A comparison of band gaps in crystals that contain sulfur

Using VASP with PBE0, the band gaps were calculated for 10 crystals that contain sulfur, and the results are collected in the table below. The crystal structures used here had been relaxed beforehand with a different method, PBE. The mean atomic mass does not come from the calculations, since it is fixed by the chemical formula. The calculations describe the crystals as they would be, but they do not show whether all of them can be made. Some exist only on paper.

```
crystal,mean atomic mass (u),band gap (eV)
MgZn2CdS4 (Pm),49.46,3.698
Mg2TeS (P-4m2),52.07,3.143
ZnS (P6_3mc),48.72,3.990
MgCd2Se2S (I-4m2),73.19,2.909
Mg6AlB3S12 (Pm),26.82,3.862
Cu2BiSbS4 (P2_1/m),73.26,2.059
ZnCd2S3 (Cmc2_1),64.40,3.151
BaS (rock salt),84.70,3.860
MgZn2CdS4 (P-42m),49.46,3.778
Na2S (antifluorite),26.01,4.118
```

Looking at the band gap, the two ends of the range are Na2S with 4.118 eV and Cu2BiSbS4 with 2.059 eV. The mean atomic mass and the band gap tend to move in opposite directions, so a higher mean atomic mass usually comes with a smaller band gap.

BaS and Mg2TeS go against this tendency. BaS has the higher mean atomic mass of the two (84.70 u against 52.07 u), but its band gap (3.860 eV) is larger than that of Mg2TeS (3.143 eV). MgCd2Se2S and Cu2BiSbS4 have nearly the same mean atomic mass (73.19 u and 73.26 u), but their band gap is clearly different, 2.909 eV for MgCd2Se2S and 2.059 eV for Cu2BiSbS4.